## Electron affinity, band gap and ionisation energy of films that contain phosphorus

This table gives calculated values of the electron affinity, band gap and ionisation energy for 9 films that contain phosphorus. All calculations were carried out with PBEsol+D3(BJ) in GPAW 26.7.0. The geometries come from an earlier relaxation with PBE.

```
crystal           crystal structure    film  electron affinity (eV)  band gap (eV)  ionisation energy (eV)
Al4GaP5(100)                    I-4  17.4 Å                    4.72          0.893                    5.61
Al5GaAs4P2(010)                  Cm  18.0 Å                    4.40          0.915                    5.31
In2AsP(11-20)                   R3m   8.6 Å                    4.14          0.962                    5.10
GaInP2(100)                  Pmn2_1   6.1 Å                    4.42          1.144                    5.57
Al3Ga2As3P2(100)               Imm2   8.0 Å                    4.22          1.167                    5.39
GaP(110)                zinc blende  11.7 Å                    4.14          1.177                    5.32
AlIn2As2P(010)                   Cm   8.4 Å                    3.85          1.303                    5.15
Al2Ga3As3P2(100)               Imm2   4.0 Å                    3.73          1.861                    5.59
AlP(11-20)                 wurtzite   3.9 Å                    3.83          2.171                    6.00
```

Of the crystals in the table, Al4GaP5(100) has the largest electron affinity (4.72 eV) and Al2Ga3As3P2(100) the smallest electron affinity (3.73 eV). As the band gap becomes larger, the electron affinity mostly becomes smaller, with some exceptions. Compare Al3Ga2As3P2(100) with In2AsP(11-20): Al3Ga2As3P2(100) has the larger band gap (1.167 eV against 0.962 eV) but the larger electron affinity (4.22 eV against 4.14 eV). Averaged over the 6 crystals that contain gallium, the electron affinity is 4.27 eV. The remaining crystals average 3.94 eV.